**Crystals of space group Imma compared by lattice parameter a and minimum direct gap**

Unnamed-code calculations with PBE give the lattice parameter a and minimum direct gap of the 8 crystals of space group Imma listed here.

```
crystal,a (Å),minimum direct gap (eV)
SiO2,5.287,5.4
ZnSnO2,5.534,1.9
MgSnO2,5.555,2.0
SrHfO3,5.839,4.1
Mg2SnO4,6.119,2.6
HfSnS4,7.339,0.3
ZrSnS4,7.395,0.3
SnSeS,7.539,0.4
```

Where the minimum direct gap is larger, the lattice parameter a is usually smaller. An exception is SrHfO3: its minimum direct gap is larger than that of ZnSnO2 (4.1 eV against 1.9 eV), yet its lattice parameter a is larger (5.839 Å against 5.534 Å). Averaged over the 3 crystals that contain sulfur, the minimum direct gap is 0.3 eV. The remaining crystals average 3.2 eV.